**Computed band gap and surface energy of films with (11-20) faces**

For 14 films with (11-20) faces, the table gives the band gap and surface energy, as calculated with PBEsol in Quantum ESPRESSO 7.5.

```
crystal,crystal structure,film,band gap (eV),surface energy (J/m²)
ZrMoN2(11-20),P-6m2,8.9 Å,0.00,1.80
AuPd(11-20),R-3m,7.1 Å,0.00,1.65
TiAl3Cu(11-20),P3m1,6.2 Å,0.00,1.46
Y2C(11-20),R-3m,8.9 Å,0.00,1.42
SrGeTeO6(11-20),P312,7.6 Å,1.56,1.21
MgAl2Si2(11-20),P-3m1,6.1 Å,0.00,1.03
Li3GaIn(11-20),R3m,6.8 Å,0.00,0.79
Si3Ge5C2(11-20),R3m,5.4 Å,0.00,0.74
In2AsP(11-20),R-3m,7.8 Å,0.00,0.65
ScGaHgO4(11-20),R3m,5.0 Å,2.48,0.63
Ge4SnTe4S(11-20),R3m,8.4 Å,0.62,0.33
Sn5Se4S(11-20),R-3m,8.4 Å,0.67,0.31
Cd4HgSe4S(11-20),R3m,4.3 Å,1.70,0.26
Zn4CdTe2Se3(11-20),R3m,8.3 Å,1.64,0.25
```

In most cases, the crystal with the larger band gap has the lower surface energy. This does not hold for SrGeTeO6(11-20) and In2AsP(11-20). The band gap of SrGeTeO6(11-20), 1.56 eV, exceeds the 0.00 eV of In2AsP(11-20), but the surface energy of SrGeTeO6(11-20) is higher: 1.21 J/m² against 0.65 J/m². ZrMoN2(11-20) has the highest surface energy in the table, 1.80 J/m², and Zn4CdTe2Se3(11-20) the lowest, 0.25 J/m².